For 6 crystals of space group Fd-3m that contain nitrogen, volume per atom and density were computed with PBE, using VASP, and are collected below. For reference, the mean atomic mass is read off the formula rather than calculated. With PBE, expect volumes a little above measurement and densities a little below.

```
crystal  volume per atom (Å³)  density (g/cm³)  mean atomic mass (u)
GeN                      12.4              5.8                  43.3
GaN                      11.9              5.8                  41.9
MnN                       8.7              6.6                  34.5
AlN                      11.3              3.0                  20.5
Si3N4                     8.4              3.9                  20.0
B3N                       9.2              2.1                  11.6
```

The largest volume per atom in the table belongs to GeN (12.4 Å³), the smallest volume per atom to Si3N4 (8.4 Å³). There is a general tendency for a larger volume per atom to come with a higher mean atomic mass. Not every pair follows the tendency. The volume per atom of AlN is larger than that of MnN (11.3 Å³ versus 8.7 Å³), while its mean atomic mass of 20.5 u is lower than the 34.5 u of MnN.